Calculated values of distance to the site's neighbours and change in volume per atom are reported here for 19 caesium-doped crystals. They were obtained with the unnamed code at the PBEsol level.

| crystal | crystal structure | defect | mean distance to neighbours (Å) | change in volume (%) |
|---|---|---|---|---|
| Ba2ZrO4 | I4/mmm | Cs-doped, cell of 35 atoms | 3.039 | 0.973 |
| RbCOF3 | P2_1/c | Cs-doped, cell of 48 atoms | 3.275 | 1.936 |
| Ba5Ta4O15 | P-3m1 | Cs-doped, cell of 24 atoms | 2.901 | 0.827 |
| K2Na3Br5 | I4/mmm | Cs-doped, cell of 50 atoms | 3.362 | 1.814 |
| BaMoO3 | cubic perovskite | Cs-doped, cell of 40 atoms | 2.890 | 0.131 |
| BaCaTi2O6 | Amm2 | Cs-doped, cell of 40 atoms | 2.907 | 0.739 |
| RbIn2Au4 | I4/mcm | Cs-doped, cell of 28 atoms | 3.473 | 0.991 |
| BaY2O4 | spinel | Cs-doped, cell of 56 atoms | 2.639 | 0.789 |
| Ba2MgAs2 | Cmc2_1 | Cs-doped, cell of 30 atoms | 3.474 | 0.937 |
| KNaMg2F6 | P4/mmm | Cs-doped, cell of 40 atoms | 2.913 | 2.010 |
| K2Ge2Pb2O7 | P-3 | Cs-doped, cell of 39 atoms | 3.038 | 1.774 |
| BaYAgTe3 | Cmcm | Cs-doped, cell of 36 atoms | 3.692 | 0.930 |
| K3TaO8 | I-42m | Cs-doped, cell of 24 atoms | 2.868 | 4.244 |
| Ba4Zr3O10 | I4/mmm | Cs-doped, cell of 34 atoms | 2.966 | 1.220 |
| Ba3AlAs3 | Cmce | Cs-doped, cell of 28 atoms | 3.511 | 0.965 |
| BaTiO3 | Amm2 | Cs-doped, cell of 40 atoms | 2.913 | 1.680 |
| BaWO4 | I4_1/a | Cs-doped, cell of 24 atoms | 2.915 | 4.054 |
| Ba6NO3F2 | C2/m | Cs-doped, cell of 36 atoms | 3.005 | 1.414 |
| BaMg2Zn2Si3 | P-4m2 | Cs-doped, cell of 32 atoms | 3.421 | 1.084 |

The distance to the site's neighbours and the change in volume per atom do not appear to be correlated in any obvious way for these crystals.